# Results for point defects in crystals that contain boron: maximum gap near the Fermi level and change in volume per atom

Calculations with PBE in the unnamed code gave the maximum gap near the Fermi level and change in volume per atom shown below for 11 point defects in crystals that contain boron.

| crystal | crystal structure | defect | max. gap near the Fermi level (eV) | change in volume (%) |
|---|---|---|---|---|
| InBO3 | R-3c | Si-doped, cell of 40 atoms | 2.15 | 3.21 |
| AlBAs2 | P-4m2 | 12.5% Si | 0.55 | 2.75 |
| BP | R-3m | 12.5% Ge | 0.33 | 2.48 |
| AlGaB4N6 | Cm | Sn-doped, cell of 72 atoms | 2.68 | 1.86 |
| Al3BN4 | Cmc2_1 | Si-doped, cell of 64 atoms | 3.60 | 1.37 |
| BSb | zinc blende | Be-doped, cell of 32 atoms | 0.68 | 1.09 |
| B2Te5 | I4/m | Zn-doped, cell of 28 atoms | 0.86 | 0.56 |
| Ba3BAsO3 | P6_3/mmc | 5.56% F | 1.50 | 0.13 |
| AlB2P3 | Cmc2_1 | Ge-doped, cell of 72 atoms | 0.84 | -0.07 |
| B2PN | P-4m2 | 6.25% S | 0.51 | -0.11 |
| BAs | zinc blende | C-doped, cell of 54 atoms | 0.64 | -0.31 |

The change in volume per atom ranges from -0.31 % for C-doped BAs to 3.21 % for Si-doped InBO3. No clear relation between the maximum gap near the Fermi level and the change in volume per atom is apparent in these data.